With VASP, the volume per atom, formation energy and maximum atomic spin moment were computed at the r2SCAN+rVV10 level for 8 crystals of four elements, which are collected in the following table.

| crystal | structure | volume per atom (Å³) | formation energy (eV/atom) | max. spin moment of an atom (μB) |
|---|---|---|---|---|
| Cr2SCl2O | Pmm2 | 18.1 | -1.4707 | 3.1 |
| NiH12N6O4 | C2/m | 7.8 | -0.4843 | 1.6 |
| Cr2SBr2O | Pmm2 | 20.2 | -1.3403 | 3.1 |
| Cr2SI2O | Pmm2 | 23.2 | -1.1373 | 3.1 |
| VMoP2I2 | P-6m2 | 24.6 | -0.1014 | 1.6 |
| VMoP2F2 | P-6m2 | 14.0 | -0.7707 | 0.5 |
| ZrCrCN | R3m | 10.9 | -0.9702 | 2.8 |
| VWSe2S2 | P3m1 | 19.2 | -0.7047 | 1.0 |

A mean maximum atomic spin moment of 3.0 μB is obtained for the 4 crystals that contain chromium, compared with 1.2 μB for the others. Crystals with a higher formation energy tend to have a smaller maximum atomic spin moment. Against this tendency, the maximum atomic spin moment of VMoP2I2 (1.6 μB) is larger than that of VMoP2F2 (0.5 μB), even though the formation energy of VMoP2I2 (-0.1014 eV/atom) is higher than that of VMoP2F2 (-0.7707 eV/atom).